Single layers that contain tellurium, with calculated ionisation energy, minimum direct gap and mean nearest-neighbour distance

For 6 single layers that contain tellurium, the ionisation energy, minimum direct gap and mean nearest-neighbour distance given here were computed at the PBE+D3(BJ) level using Quantum ESPRESSO.

| crystal | ionisation energy (eV) | minimum direct gap (eV) | mean nearest-neighbour distance (Å) |
|---|---|---|---|
| HgPbTe2 | 5.207 | 0.5 | 2.91 |
| Bi2TeSe2 | 5.897 | 1.3 | 2.94 |
| Bi4TeSe5 | 5.872 | 1.3 | 2.91 |
| Li2TeO3 | 5.444 | 4.2 | 1.90 |
| InCuTe2 | 4.563 | 0.8 | 2.80 |
| Bi3SbTe6 | 5.245 | 1.2 | 3.06 |

Among the crystals listed, Li2TeO3 has the largest minimum direct gap, at 4.2 eV, while HgPbTe2 has the smallest, at 0.5 eV. Taken as a whole, the entries with a larger minimum direct gap also show a higher ionisation energy in most cases. Li2TeO3 and Bi2TeSe2 run counter to this tendency. Li2TeO3 has the larger minimum direct gap of the two, 4.2 eV against 1.3 eV, but a lower ionisation energy, 5.444 eV against 5.897 eV.